For 15 crystals of space group R3m that contain lead, the elastic constant C33, Young's modulus and maximum zone-centre phonon frequency without LO shift were calculated with PET-MAD-S 1.6 using UPET, and the results are given below.

<table>
<tr><th>crystal</th><th>C33 (GPa)</th><th>Young's modulus (GPa)</th><th>max. phonon at Γ, no LO shift (cm⁻¹)</th></tr>
<tr><td>Ge3SnPb4</td><td>71.49</td><td>43.6</td><td>206</td></tr>
<tr><td>Mg3Pb5SeS7</td><td>110.44</td><td>83.5</td><td>317</td></tr>
<tr><td>Cd2SnPb2Se5</td><td>81.66</td><td>57.9</td><td>171</td></tr>
<tr><td>Cd2SnPb2Te5</td><td>62.59</td><td>45.2</td><td>128</td></tr>
<tr><td>GePb5C2</td><td>66.18</td><td>18.9</td><td>642</td></tr>
<tr><td>SiSnPb3</td><td>67.33</td><td>40.5</td><td>283</td></tr>
<tr><td>GePb5C4</td><td>120.90</td><td>79.5</td><td>489</td></tr>
<tr><td>MgPb3Te2Se2</td><td>62.02</td><td>53.4</td><td>220</td></tr>
<tr><td>Si7Pb3</td><td>124.12</td><td>81.5</td><td>474</td></tr>
<tr><td>Cd2SnPb2S5</td><td>94.39</td><td>63.3</td><td>258</td></tr>
<tr><td>CuPb4Se4S4</td><td>69.71</td><td>40.0</td><td>290</td></tr>
<tr><td>SiPb3</td><td>63.20</td><td>36.2</td><td>285</td></tr>
<tr><td>Ge5Pb3</td><td>67.88</td><td>33.6</td><td>276</td></tr>
<tr><td>Mg2Pb2As3P</td><td>77.30</td><td>51.6</td><td>342</td></tr>
<tr><td>Mg2SnPb2S5</td><td>109.50</td><td>86.5</td><td>330</td></tr>
</table>

Si7Pb3 had the highest elastic constant C33 in the table (124.12 GPa), and MgPb3Te2Se2 had the lowest elastic constant C33 (62.02 GPa). A higher Young's modulus generally went together with a higher elastic constant C33. One exception was MgPb3Te2Se2: its Young's modulus was higher than that of CuPb4Se4S4 (53.4 GPa against 40.0 GPa), yet its elastic constant C33 was lower (62.02 GPa against 69.71 GPa). A further case was recorded for Cd2SnPb2Te5 and Ge5Pb3: although the Young's modulus of Cd2SnPb2Te5 (45.2 GPa) was higher than that of Ge5Pb3 (33.6 GPa), the elastic constant C33 of Cd2SnPb2Te5 (62.59 GPa) was lower than that of Ge5Pb3 (67.88 GPa). For Cd2SnPb2S5 94.39 GPa, Cd2SnPb2Se5 81.66 GPa, Cd2SnPb2Te5 62.59 GPa, in which one element moved down its group, the elastic constant C33 went down at every step.